A survey of electron affinity and ionisation energy in single layers that contain sulfur

Using VASP 6.6.1 with HSEsol, the electron affinity and ionisation energy were calculated for 9 single layers that contain sulfur, and the results are gathered in the table. The structures used here come from a prior relaxation with PBEsol.

```
crystal    electron affinity (eV)  ionisation energy (eV)
PtS2                         4.40                    7.01
ZrS2                         5.12                    6.96
ZrHf2S6                      5.05                    6.93
HfS2                         4.99                    6.92
Zr2TiSnS8                    5.48                    6.90
Al2SeS                       3.86                    6.62
GaInSeS                      4.15                    6.42
TiS2                         5.53                    6.03
Hf2TeSeS2                    4.87                    5.95
```

Among these crystals, TiS2 has the largest electron affinity at 5.53 eV, while Al2SeS has the smallest at 3.86 eV. We find no consistent pattern linking the ionisation energy to the electron affinity in this table. Taken as a group, the 3 crystals that contain selenium show a mean electron affinity of 4.29 eV. For the remaining crystals the mean is 5.10 eV.